Table of work function and density of states near the Fermi level for films that contain hafnium

The work function and density of states near the Fermi level of 15 films that contain hafnium were calculated with revPBE, using SIESTA, and are collected in the table. Structural relaxation had been carried out beforehand with PBE.

| crystal | crystal structure | film | work function (eV) | DOS within 0.2 eV of the Fermi level (states/eV per atom) |
|---|---|---|---|---|
| HfTi2CN2(110) | I4/mmm | 4.4 Å | 2.44 | 0.46 |
| Hf4CuAu(100) | C2/m | 17.2 Å | 3.21 | 1.15 |
| HfTiSi2(100) | Pmn2_1 | 7.4 Å | 3.43 | 0.58 |
| HfN(001) | rock salt | 6.8 Å | 1.85 | 0.25 |
| HfPtSi2(100) | Pmn2_1 | 8.2 Å | 4.03 | 0.38 |
| HfTaWSi6(001) | – | 13 Å, Hf at the surface | 3.06 | 0.42 |
| HfVO4(010) | Cmmm | 10.0 Å | 4.85 | 0.34 |
| HfGa2Co3(110) | – | 12 Å, Hf at the surface | 3.64 | 0.64 |
| HfCo2Ni2As2(001) | – | 8 Å, Co at the surface | 4.26 | 1.05 |
| HfFe2Ni2As2(001) | – | 8 Å, Fe at the surface | 3.93 | 0.94 |
| ZrHfW2Si4(010) | – | 10 Å, Hf at the surface | 3.28 | 0.67 |
| HfTi2C3(10-10) | P-3m1 | 5.5 Å | 3.70 | 0.72 |
| HfNi4As2(001) | P4_2/mnm | 3.8 Å | 4.34 | 1.06 |
| ZrHfN2(010) | C2/m | 4.8 Å | 2.83 | 0.66 |
| HfCdAu2Sn2(11-20) | R3m | 9.2 Å | 4.08 | 0.54 |

The density of states near the Fermi level ranges from 0.25 states/eV per atom for HfN(001) to 1.15 states/eV per atom for Hf4CuAu(100). No clear link between the work function and the density of states near the Fermi level can be seen here. The mean density of states near the Fermi level is 1.02 states/eV per atom over the 3 crystals that contain arsenic and 0.57 states/eV per atom over the remainder.